## Data brief on crystals of space group P3m1: elastic constant C44 and minimum optical phonon frequency

For 11 crystals of space group P3m1, I give the elastic constant C44 and minimum optical phonon frequency below. These are calculated values, obtained with PET-MAD-S 1.6 as implemented in UPET 0.3.1. Unlike the other columns, the mean atomic mass follows from the formula alone.

| crystal | C44 (GPa) | min. optical phonon at Γ (cm⁻¹) | mean atomic mass (u) |
|---|---|---|---|
| WMoSiB | 207 | 183.35 | 79.7 |
| Ta2WCN2 | 204 | 117.14 | 97.6 |
| InCuAuSn | 33 | 76.75 | 123.5 |
| Zr2TaSiC4 | 57 | 70.40 | 54.9 |
| CuSbS2 | 21 | 37.17 | 62.4 |
| Mg6TeSeS4 | 17 | 32.86 | 40.1 |
| Ga5InSb4As2 | 28 | 30.43 | 91.7 |
| GeSn2Pb | 16 | 21.96 | 129.3 |
| Zn5Hg3SeS7 | 20 | 16.76 | 77.0 |
| HfTaAl2 | 21 | 14.69 | 103.4 |
| Be2Cd2HgSe5 | 17 | 13.30 | 83.8 |

As a rule, the elastic constant C44 is higher where the minimum optical phonon frequency is higher, with some exceptions. Mg6TeSeS4 and HfTaAl2 do not fit the tendency. With 32.86 cm⁻¹ against 14.69 cm⁻¹, Mg6TeSeS4 has the higher minimum optical phonon frequency, while its elastic constant C44 of 17 GPa is lower than the 21 GPa of HfTaAl2. Of all entries, WMoSiB shows the highest minimum optical phonon frequency, 183.35 cm⁻¹. At the other end is Be2Cd2HgSe5, with 13.30 cm⁻¹. The crystals that contain selenium, 3 in number, average 20.97 cm⁻¹ in minimum optical phonon frequency, while the rest average 68.99 cm⁻¹.